## Table of mean nearest-neighbour distance and shear modulus for crystals of space group I4/mmm that contain platinum

Below are the mean nearest-neighbour distance and shear modulus for 11 crystals of space group I4/mmm that contain platinum. All values come from PBEsol calculations that I ran in the unnamed code.

| crystal | mean nearest-neighbour distance (Å) | shear modulus (GPa) |
|---|---|---|
| Ni3PtSi4Ge4 | 2.39 | 37.9 |
| Co2Ni5Pt | 2.50 | 114.1 |
| Al2Ni5Pt | 2.53 | 97.4 |
| V8Pt | 2.54 | 70.7 |
| MnCoNi4Pt2Mo8 | 2.60 | 127.0 |
| LiPt8 | 2.69 | 100.7 |
| Zn3AgPt4 | 2.70 | 69.0 |
| CuPt8 | 2.70 | 85.7 |
| MnFe2Pt5 | 2.70 | 98.0 |
| Al4Pt | 2.73 | 49.1 |
| NbPt8 | 2.74 | 99.5 |

Shear modulus and mean nearest-neighbour distance do not appear to be related in any obvious way here. No crystal in the table exceeds NbPt8 in mean nearest-neighbour distance (2.74 Å), and none falls below Ni3PtSi4Ge4 (2.39 Å).